The table lists the distance to the site's neighbours and change in volume per atom of 10 titanium-doped crystals, calculated with MACE-MPA-0 in MACE 0.3.16.

```
crystal     crystal structure                                                                defect  mean distance to neighbours (Å)  change in volume (%)
HfAl2                P6_3/mmc                                            Ti-doped, cell of 36 atoms                             3.11                 -0.59
ZrHf3O8                 I-42m                                            Ti-doped, cell of 24 atoms                             1.89                 -0.39
YAlO3                    Imma                                            Ti-doped, cell of 40 atoms                             2.06                 -0.73
CaPd5                  P6/mmm  Ti-doped, +1.6% biaxial strain in the (0001) plane, cell of 36 atoms                             3.34                 -0.59
NbFeSb           half-Heusler                                            Ti-doped, cell of 24 atoms                             2.57                 -0.03
Nb3Ru                  P4/mmm                                            Ti-doped, cell of 32 atoms                             2.79                 -0.38
Zr3VC4                  Pm-3m                                            Ti-doped, cell of 32 atoms                             2.35                  0.71
In2CuAgTe4                I-4                                            Ti-doped, cell of 32 atoms                             2.70                 -0.77
Mn3Ga                   Fm-3m                                            Ti-doped, cell of 32 atoms                             2.59                  0.90
MnFeNi6                 Fm-3m                                            Ti-doped, cell of 32 atoms                             2.53                  0.72
```

No clear relation between distance to the site's neighbours and change in volume per atom was seen in this table. Although Ti-doped NbFeSb and Ti-doped Mn3Ga were nearly matched in distance to the site's neighbours (2.57 Å against 2.59 Å), the change in volume per atom came out at -0.03 % for Ti-doped NbFeSb and 0.90 % for Ti-doped Mn3Ga. Of all entries, the distance to the site's neighbours of Ti-doped CaPd5 was largest (3.34 Å), and that of Ti-doped ZrHf3O8 was smallest (1.89 Å).